PBEsol calculations in VASP 6.6.1 gave the formation energy and mean nearest-neighbour distance listed here for 7 crystals of space group Fd-3m that contain sulfur.

```
crystal  formation energy (eV/atom)  mean nearest-neighbour distance (Å)
PbSnS2                       -0.502                                2.893
PbS2                          0.012                                2.674
NaSnS2                       -0.721                                2.752
Cu3S4                        -0.084                                2.248
Al3S4                        -0.969                                2.330
Co3S4                        -0.570                                2.129
Fe3S4                        -0.488                                2.137
```

At 2.893 Å, the mean nearest-neighbour distance of PbSnS2 is the largest in the table. At 2.129 Å, that of Co3S4 is the smallest. In this table, mean nearest-neighbour distance and formation energy show no clear relation.